For 7 crystals of three elements, the band gaps were calculated with vdW-DF-cx in SIESTA. The values are collected in the following table. The structures were taken from an earlier relaxation with PBE. The mean atomic mass follows from the chemical formula, so it does not depend on the calculations.

```
crystal  structure  mean atomic mass (u)  band gap (eV)
GaInP2         R3m                  61.6          0.648
SrPbO3        Cmcm                  68.6          0.619
CoNiPt        P2/m                 104.2          0.000
ZrHfN2       P-6m2                  74.4          0.000
KAlO2        Fd-3m                  24.5          3.061
AlCu2Pt       Cmmm                  87.3          0.000
AlGa2N3         Cc                  34.7          2.385
```

The mean band gap is 1.815 eV among the 3 crystals that contain aluminium and 0.317 eV among the others. The table shows a tendency for the band gap to be smaller in crystals whose mean atomic mass is higher.